The table lists distance to the site's neighbours and change in volume per atom for 10 point defects in crystals that contain aluminium, calculated at the PET-OMat-S level with UPET.

\begin{tabular}{lrrrr}
\hline
crystal & crystal structure & defect & mean distance to neighbours (Å) & change in volume (\%) \\
\hline
Al4BAs5 & R3m & Ti-doped, cell of 30 atoms & 2.479 & 0.58 \\
AlGaIn2O6 & R3 & 12.5\% Zn & 2.189 & -0.73 \\
ScAlO3 & R3c & Hf-doped, cell of 40 atoms & 2.111 & 0.19 \\
AlIn3AsN3 & Pm & 8.33\% Sn, +2.4\% biaxial strain in the (100) plane & 2.161 & 0.37 \\
TiAlCoPt & Pmmm & 25\% Ni & 2.658 & -1.99 \\
Sr2Al7In & C222 & 25\% Ba & 3.578 & 1.52 \\
AlGa3O6 & Cm & In-doped, cell of 30 atoms & 2.037 & 2.52 \\
Al2Cu & I4/mcm & 6.25\% Ir & 2.572 & 0.64 \\
Al2GaInO6 & Cm & Zn-doped, cell of 30 atoms & 2.192 & 2.87 \\
AlSb & zinc blende & Ge-doped, cell of 54 atoms & 2.729 & 0.13 \\
\hline
\end{tabular}

The change in volume per atom ranges from −1.99 % for TiAlCoPt with 25% Ni to 2.87 % for Zn-doped Al2GaInO6. No clear link between distance to the site's neighbours and change in volume per atom appears among these crystals. For the 3 crystals that contain gallium, the mean change in volume per atom comes to 1.55 %, while the other crystals give 0.21 %.